For 8 crystals that contain titanium I have put together the densities of states near the Fermi level below. None of these numbers are measured. They come from HSE06 calculations run in VASP. The crystal structures themselves had been relaxed beforehand with a different method, r2SCAN. The mean atomic mass column did not need any calculation, since it comes straight from the chemical formula.

```
crystal,structure,mean atomic mass (u),DOS within 0.2 eV of the Fermi level (states/eV per atom)
TiIr,CsCl type,120,0.77
Ti4CN,Cmmm,36,0.35
Zr2HfTiN2,Amm2,73,0.34
TiMoC2,R-3m,42,0.25
Ti4CN3,Cmmm,31,0.25
TiVSi4,F222,35,0.22
TiTaPb2O6,P4/mmm,74,0.19
TiSe,WC type,63,0.12
```

Knowing the density of states near the Fermi level of a crystal here tells you little about its mean atomic mass. Of the crystals in the table, TiIr has the highest density of states near the Fermi level (0.77 states/eV per atom) and TiSe the lowest density of states near the Fermi level (0.12 states/eV per atom).